We compute the substitution energy, change in volume per atom and distance to the site's neighbours of 10 magnesium-doped crystals with MACE-MPA-0, using MACE 0.3.16, and collect the results in the table.

```
crystal,crystal structure,defect,substitution energy (eV),change in volume (%),mean distance to neighbours (Å)
Ni,fcc,"Mg-doped, cell of 27 atoms",-0.041,1.29,2.53
AlBN2,P3m1,"Mg-doped, cell of 36 atoms",1.709,1.17,1.93
Ti3WC4,R-3m,"Mg-doped, cell of 32 atoms",3.318,0.53,2.21
Ga2InN3,P3m1,"Mg-doped, cell of 36 atoms",-0.302,0.51,2.12
MoN,P6_3mc,"Mg-doped, cell of 48 atoms",-0.427,0.47,2.16
ZrAg5,P4/mmm,"Mg-doped, cell of 24 atoms",-0.285,0.33,3.02
InSb,zinc blende,"Mg-doped, cell of 32 atoms",-0.281,-0.46,2.82
InP,rock salt,"Mg-doped, cell of 32 atoms",-0.577,-0.64,2.76
GaInN2,R-3m,"Mg-doped, cell of 28 atoms",-2.526,-2.07,2.30
Na2BiSbO6,R3,"Mg-doped, cell of 40 atoms",-1.880,-2.56,2.30
```

The table places Mg-doped Ti3WC4 at the top in substitution energy, with 3.318 eV, and Mg-doped GaInN2 at the bottom, with -2.526 eV. A higher substitution energy tends to go with a larger change in volume per atom in this set. One exception involves Mg-doped Ti3WC4 and Mg-doped Ni. The substitution energy of Mg-doped Ti3WC4 is higher (3.318 eV against -0.041 eV), but its change in volume per atom is smaller (0.53 % against 1.29 %). The comparison of Mg-doped InSb with Mg-doped Ga2InN3 gives a further exception. With -0.281 eV against -0.302 eV, Mg-doped InSb has the higher substitution energy, while its change in volume per atom of -0.46 % is smaller than the 0.51 % of Mg-doped Ga2InN3. The study treats neutral defects only and takes the pure elements as the source and sink of exchanged atoms.